Calculated effective electron mass, mean nearest-neighbour distance and formation energy for crystals of space group I-4m2

The table lists the effective electron mass, mean nearest-neighbour distance and formation energy of 9 crystals of space group I-4m2, calculated with PBE in ABINIT 10.8.3. The mean atomic mass follows from the chemical formula alone and did not need any calculation.

| crystal | electron mass (mₑ) | mean nearest-neighbour distance (Å) | mean atomic mass (u) | formation energy (eV/atom) |
|---|---|---|---|---|
| Zn3Te2S | 0.097 | 2.5424 | 80.57 | -0.531 |
| ScSnSe2I | 0.221 | 2.7809 | 89.70 | -0.912 |
| HfSi2SnO8 | 0.423 | 1.7224 | 40.11 | -2.576 |
| Y2AsPO8 | 0.658 | 1.7466 | 34.31 | -2.675 |
| Zr2TiSnO8 | 0.783 | 1.9239 | 39.75 | -2.692 |
| NbAlSi2O8 | 1.543 | 1.6917 | 25.34 | -2.624 |
| ScNbSi2O8 | 2.047 | 1.7111 | 26.84 | -2.850 |
| VInSi2O8 | 2.165 | 1.7107 | 29.16 | -2.093 |
| YVSi2O8 | 3.091 | 1.7240 | 27.00 | -2.542 |

ScSnSe2I has the largest mean nearest-neighbour distance in the table, 2.7809 Å, and NbAlSi2O8 the smallest, 1.6917 Å. In most cases, a crystal with a higher mean atomic mass also has a larger mean nearest-neighbour distance. Compare HfSi2SnO8 with Y2AsPO8. The mean atomic mass of HfSi2SnO8 is higher (40.11 u against 34.31 u), while its mean nearest-neighbour distance is smaller (1.7224 Å against 1.7466 Å).